**Volume per atom, density and product of resistivity and mean free path of crystals that contain zinc from calculation**

We calculated the volume per atom, density and product of resistivity and mean free path of 12 crystals that contain zinc with PBE as implemented in GPAW, and the table that follows reports the values obtained. The column giving the mean atomic mass is determined by the formula of each crystal rather than by the calculations.

| crystal | volume per atom (Å³) | density (g/cm³) | mean atomic mass (u) | resistivity × mean free path (×10⁻¹⁶ Ω m²) |
|---|---|---|---|---|
| ZnPt (P4/mmm) | 14.6 | 14.86 | 130 | 10.8 |
| Zn2CuAu (Heusler) | 14.8 | 11.01 | 98 | 8.2 |
| Zn2GaPt (F-43m) | 15.1 | 10.90 | 99 | 10.2 |
| ZnNi (P4/mmm) | 12.0 | 8.55 | 62 | 10.0 |
| ZnCu (CsCl type) | 13.1 | 8.20 | 64 | 7.3 |
| TiZn3 (Cu3Au type) | 15.0 | 6.74 | 61 | 9.4 |
| Zr2Zn (I4/mmm) | 20.4 | 6.72 | 83 | 10.2 |
| LaZn (CsCl type) | 26.6 | 6.38 | 102 | 11.6 |
| Y2ZnCu (Heusler) | 22.0 | 5.80 | 77 | 13.4 |
| YZn (CsCl type) | 22.8 | 5.62 | 77 | 10.9 |
| BaZn (CsCl type) | 34.7 | 4.85 | 101 | 14.2 |
| LiZn (Cmmm) | 14.7 | 4.08 | 36 | 9.5 |

The calculated product of resistivity and mean free path reaches its largest value for BaZn, namely 14.2 ×10⁻¹⁶ Ω m², and its smallest for ZnCu, namely 7.3 ×10⁻¹⁶ Ω m². As a rule, though not without exceptions, the crystals with a larger product of resistivity and mean free path are also those with a larger volume per atom. Not all crystals follow the trend, as ZnPt and TiZn3 show. The product of resistivity and mean free path is larger for ZnPt (10.8 ×10⁻¹⁶ Ω m² versus 9.4 ×10⁻¹⁶ Ω m²), but the volume per atom of ZnPt, 14.6 Å³, is smaller than that of TiZn3, 15.0 Å³.